Results for vanadium-doped crystals that contain nitrogen: density of states near the Fermi level and substitution energy

We calculate density of states near the Fermi level and substitution energy for 13 vanadium-doped crystals that contain nitrogen with PBEsol, running Quantum ESPRESSO 7.5, and list the results below.

| crystal | crystal structure | defect | DOS within 0.4 eV of the Fermi level (states/eV per atom) | substitution energy (eV) |
|---|---|---|---|---|
| ScTaN2 | P6_3/mmc | V-doped, cell of 32 atoms | 0.14 | 2.9 |
| ZrHfN2 | P-6m2 | V-doped, cell of 36 atoms | 0.28 | 2.2 |
| Hf3TiN4 | Pm-3m | V-doped, cell of 32 atoms | 0.39 | 1.8 |
| ZrHfTiN3 | P3m1 | V-doped, +3% biaxial strain in the (0001) plane, cell of 24 atoms | 0.38 | 1.7 |
| ZrTi2CN2 | I4/mmm | V-doped, cell of 30 atoms | 0.38 | 1.6 |
| HfTiN2 | P4/mmm | V-doped, cell of 32 atoms | 0.39 | 1.5 |
| Zr4Ti4N5 | P-4m2 | V-doped, cell of 26 atoms | 0.59 | 1.0 |
| NbN | WC type | V-doped, cell of 36 atoms | 0.14 | 0.3 |
| ZrTiTaN3 | P3m1 | V-doped, cell of 24 atoms | 0.41 | 0.0 |
| TaW2MoN4 | P-3m1 | V-doped, cell of 32 atoms | 0.43 | −0.3 |
| MoN | P6_3/mmc | V-doped, cell of 32 atoms | 0.41 | −1.8 |
| WMoN2 | P-3m1 | V-doped, cell of 36 atoms | 0.46 | −1.8 |
| WN | P6_3mc | V-doped, cell of 32 atoms | 0.42 | −1.9 |

For the substitution energy, V-doped ScTaN2 leads the table with 2.9 eV, and V-doped WN comes last with −1.9 eV. The density of states near the Fermi level and the substitution energy tend to move in opposite directions: a higher density of states near the Fermi level usually comes with a lower substitution energy. Not every pair follows the pattern. For V-doped Hf3TiN4 and V-doped NbN, the densities of states near the Fermi level are 0.39 states/eV per atom and 0.14 states/eV per atom, so V-doped Hf3TiN4 has the higher density of states near the Fermi level, yet the substitution energies are 1.8 eV and 0.3 eV, and the substitution energy of V-doped Hf3TiN4 is the higher one. The energies listed are for neutral defects, where atoms move to or from the pure elements.